The table below lists the gap between filled and empty levels and maximum atomic spin moment of 6 point defects in crystals that contain sulfur, calculated at the PBE+D3 level with CP2K. The crystal structures used in these calculations had previously been relaxed at the PBE+D3(BJ) level.

```json
[
  {"crystal": "LiH3CS3", "crystal structure": "Pna2_1", "defect": "H vacancy (site 3 of 3), cell of 63 atoms", "gap between filled and empty levels (eV)": 0.64, "max. spin moment of an atom (μB)": 0.5},
  {"crystal": "Sn4SeS7", "crystal structure": "Pm", "defect": "N-doped, cell of 24 atoms", "gap between filled and empty levels (eV)": 0.17, "max. spin moment of an atom (μB)": 0.9},
  {"crystal": "Ga3InSe3S", "crystal structure": "P3m1", "defect": "S-on-Ga antisite (next to 1 Ga and 3 Se), cell of 32 atoms", "gap between filled and empty levels (eV)": 0.10, "max. spin moment of an atom (μB)": 0.4},
  {"crystal": "Sb2SeSI2", "crystal structure": "Pmn2_1", "defect": "S-on-Sb antisite (3-fold site), cell of 24 atoms", "gap between filled and empty levels (eV)": 0.09, "max. spin moment of an atom (μB)": 0.3},
  {"crystal": "Al2SeS", "crystal structure": "R3m", "defect": "Al interstitial, cell of 29 atoms", "gap between filled and empty levels (eV)": 0.00, "max. spin moment of an atom (μB)": 0.1},
  {"crystal": "AlPS4", "crystal structure": "P222", "defect": "Al vacancy (site 1 of 2), cell of 23 atoms", "gap between filled and empty levels (eV)": 0.29, "max. spin moment of an atom (μB)": 0.4}
]
```

Of all entries, the H vacancy in LiH3CS3 shows the largest gap between filled and empty levels, 0.64 eV, and the Al interstitial in Al2SeS the smallest, 0.00 eV. The maximum atomic spin moment and the gap between filled and empty levels tend to increase together, so that crystals whose maximum atomic spin moment is larger mostly show a larger gap between filled and empty levels. For N-doped Sn4SeS7 and the H vacancy in LiH3CS3 the tendency does not hold. With 0.9 μB, the maximum atomic spin moment of N-doped Sn4SeS7 is larger than the 0.5 μB of the H vacancy in LiH3CS3, yet its gap between filled and empty levels, 0.17 eV, is smaller than 0.64 eV.